# Table of longitudinal speed of sound, shear modulus and elastic constant C12 for crystals of space group R3m that contain carbon

The table lists the longitudinal speed of sound, shear modulus and elastic constant C12 of 18 crystals of space group R3m that contain carbon, all calculated with PET-OMAD-S in UPET.

```
crystal  longitudinal speed of sound (km/s)  shear modulus (GPa)  C12 (GPa)
VWPC                                    5.9                80.24     127.23
SiGePbC                                 4.4                39.64      46.77
TaSiC2                                  6.4                88.61     112.37
TiVMoC2                                 7.4               102.61     113.84
ZrSiC2                                  7.2                54.60      86.58
HfSiC2                                  5.7                54.58      94.35
Si3SnC4                                 9.1               135.82      90.99
Si7SnC8                                10.2               152.61     106.95
Si7GeC8                                11.0               169.35     110.75
ZrHfC                                   4.3                39.16      67.71
ZrVWC2                                  6.2               107.83     113.16
TiNbSiC                                 6.7                61.80     112.12
TiTaVC2                                 6.4               116.61      96.08
TaNbVC2                                 6.2               112.00     119.14
HfVWC2                                  5.7               123.19     114.79
Si5Ge4C                                 6.3                48.01      55.36
NbSnC2                                  5.8                47.93     116.88
Si7PbC8                                 9.1               141.51     106.36
```

The longitudinal speed of sound ranged from 4.3 km/s for ZrHfC to 11.0 km/s for Si7GeC8. Where the shear modulus was higher, the longitudinal speed of sound was usually higher too. The tendency did not hold for HfVWC2 and ZrSiC2. HfVWC2 had a shear modulus of 123.19 GPa and a longitudinal speed of sound of 5.7 km/s, while ZrSiC2 had 54.60 GPa and 7.2 km/s, so the higher shear modulus came with the lower longitudinal speed of sound. Another exception concerned TaNbVC2 and TiNbSiC. Although TaNbVC2 had the higher shear modulus, at 112.00 GPa against 61.80 GPa, its longitudinal speed of sound was lower, at 6.2 km/s against 6.7 km/s for TiNbSiC. The series Si7GeC8 11.0 km/s, Si7SnC8 10.2 km/s, Si7PbC8 9.1 km/s differed in one element only, taken from successive rows of one group. Each step down gave a lower longitudinal speed of sound.